Survey of band gaps across crystals that contain oxygen

For 13 crystals that contain oxygen, the band gaps were calculated with r2SCAN using VASP, and the results are collected in the table below. Note on method: the structures were relaxed with PBEsol ahead of, and independently of, the calculations reported here. Mean atomic masses are included for reference. They are fixed by the composition and do not come from the calculations.

```
crystal,structure,band gap (eV),mean atomic mass (u)
SrTi3O6,P4/mmm,0.00,32.7
Sc2TeO6,R-3,3.42,34.8
MnRuO4,Pmmm,0.00,36.7
LaAs3O9,C222_1,3.61,39.1
ZrO2,Pbcn,4.91,41.1
KAuH2O2,Pm,0.17,45.0
CoSnO3,R-3,0.81,45.1
LiTaO3,P4mm,2.67,47.2
W3GeSn2O15,Cm,2.40,52.5
CaZr2PbO6,P4mm,3.39,52.6
Ba6TiSiO10,I-42m,3.34,58.9
TaPbSbO6,F-43m,3.34,67.3
Co2PtPbO4,P2/m,0.00,73.0
```

In this table the band gap and the mean atomic mass vary without any obvious connection to one another. The mean atomic masses of Sc2TeO6 and CaZr2PbO6, at 34.8 u and 52.6 u, are well apart, even though their band gaps are nearly equal at 3.42 eV and 3.39 eV.